Calculated band gaps of crystals that contain sulfur

We calculated the band gaps of 16 crystals that contain sulfur with WC, using FLEUR, and collected the results in the table. The structures themselves were relaxed with PBE+D3(BJ), not with the method used for the values. You can get the mean atomic mass from the formula alone, without any calculation of the crystal.

```json
[
  {"crystal": "MoTeS (R3m)", "mean atomic mass (u)": 85.20, "band gap (eV)": 0.312},
  {"crystal": "Ga4Se3S (P3m1)", "mean atomic mass (u)": 68.48, "band gap (eV)": 0.820},
  {"crystal": "Nb2SeS3 (P3m1)", "mean atomic mass (u)": 60.16, "band gap (eV)": 0.000},
  {"crystal": "WMoSeS3 (P3m1)", "mean atomic mass (u)": 75.82, "band gap (eV)": 0.698},
  {"crystal": "Bi2SbS3 (P3m1)", "mean atomic mass (u)": 105.98, "band gap (eV)": 0.000},
  {"crystal": "TiSnS4 (P3m1)", "mean atomic mass (u)": 49.14, "band gap (eV)": 0.330},
  {"crystal": "TaSnSe2S2 (P2/m)", "mean atomic mass (u)": 86.95, "band gap (eV)": 0.000},
  {"crystal": "WSeS (P-3m1)", "mean atomic mass (u)": 98.29, "band gap (eV)": 0.667},
  {"crystal": "PtSnSe2S2 (P-3m1)", "mean atomic mass (u)": 89.31, "band gap (eV)": 0.203},
  {"crystal": "WMoS4 (Cm)", "mean atomic mass (u)": 68.01, "band gap (eV)": 0.770},
  {"crystal": "PtSeS (P3m1)", "mean atomic mass (u)": 102.04, "band gap (eV)": 0.000},
  {"crystal": "ZrPtS4 (P2/m)", "mean atomic mass (u)": 69.09, "band gap (eV)": 0.510},
  {"crystal": "ReWSeS3 (P3m1)", "mean atomic mass (u)": 90.87, "band gap (eV)": 0.000},
  {"crystal": "W2SeS3 (P3m1)", "mean atomic mass (u)": 90.47, "band gap (eV)": 0.770},
  {"crystal": "NbMoS4 (P2/m)", "mean atomic mass (u)": 52.85, "band gap (eV)": 0.000},
  {"crystal": "SnSeS (P-3m1)", "mean atomic mass (u)": 76.58, "band gap (eV)": 0.644}
]
```

Knowing the mean atomic mass of a crystal here tells you little about its band gap.